We ran MACE-MPA-0 calculations in MACE for 8 crystals of space group I4/m, and the table gives their density and minimum optical phonon frequency.

```
crystal    density (g/cm³)  min. optical phonon at Γ (cm⁻¹)
Au4TeSe5               9.9                            26.25
NiWPb2O6               9.5                           −56.57
Sr2HfSnO6              6.9                           −75.16
HfRuSn2O6              7.7                           −79.35
TaPb2BiO6              9.7                          −120.64
Ca2HfSnO6              6.0                          −161.10
La2GePbO6              7.4                          −186.73
Mg2HfSnO6              6.0                          −276.31
```

Crystals with a higher minimum optical phonon frequency mostly have a higher density as well. An exception appears with Sr2HfSnO6 (minimum optical phonon frequency −75.16 cm⁻¹, density 6.9 g/cm³) and TaPb2BiO6 (minimum optical phonon frequency −120.64 cm⁻¹, density 9.7 g/cm³): the crystal with the higher minimum optical phonon frequency, Sr2HfSnO6, has the lower density. A mean density of 6.7 g/cm³ holds for the 4 crystals that contain tin, compared with 9.1 g/cm³ for the others. In the table above, a negative phonon frequency stands for an imaginary one, which means the structure is not stable in this form.